Crystals that contain tin: density, mean nearest-neighbour distance and Fermi velocity

This page gathers density, mean nearest-neighbour distance and Fermi velocity for 12 crystals that contain tin. None of these numbers are measured. They come from vdW-DF-cx calculations run in SIESTA. The mean atomic mass column is not computed by the method. It is fixed by the formula of each crystal.

```
crystal	mean atomic mass (u)	density (g/cm³)	mean nearest-neighbour distance (Å)	mean Fermi velocity (×10⁵ m/s)
ZnSnSe2 (P4mm)	85.5	5.7	2.67	4.483
LiNi2Sn (Heusler)	60.8	7.5	2.59	5.104
GeSnPb2 (P-4m2)	151.4	7.0	2.83	6.405
NbSiSnC (Pmm2)	62.9	6.1	2.15	3.359
GeSn2 (fluorite)	103.3	6.1	3.01	9.054
Pd2SnBi (P-6m2)	135.1	10.4	2.79	7.761
ZnSnS2 (P4mm)	62.1	4.7	2.53	4.460
LiSnBi (half-Heusler)	111.5	5.8	3.14	5.762
TiFe2Sn (Heusler)	69.6	8.6	2.60	1.512
HfSiSnC (Pmm2)	84.3	7.7	2.18	3.397
SnTe2 (CdI2 type)	124.6	6.6	3.07	9.099
Ni2AgSn (Heusler)	86.0	9.8	2.66	5.930
```

The Fermi velocity ranges from 1.512 ×10⁵ m/s for TiFe2Sn up to 9.099 ×10⁵ m/s for SnTe2. Crystals with a larger mean nearest-neighbour distance tend to have a higher Fermi velocity as well, though not in every case. Compare LiSnBi with Pd2SnBi: LiSnBi has a larger mean nearest-neighbour distance (3.14 Å versus 2.79 Å), and still its Fermi velocity of 5.762 ×10⁵ m/s is lower than the 7.761 ×10⁵ m/s of Pd2SnBi. The mean nearest-neighbour distance of LiNi2Sn (2.59 Å) is very close to that of TiFe2Sn (2.60 Å). Their Fermi velocity, 5.104 ×10⁵ m/s and 1.512 ×10⁵ m/s, is clearly different.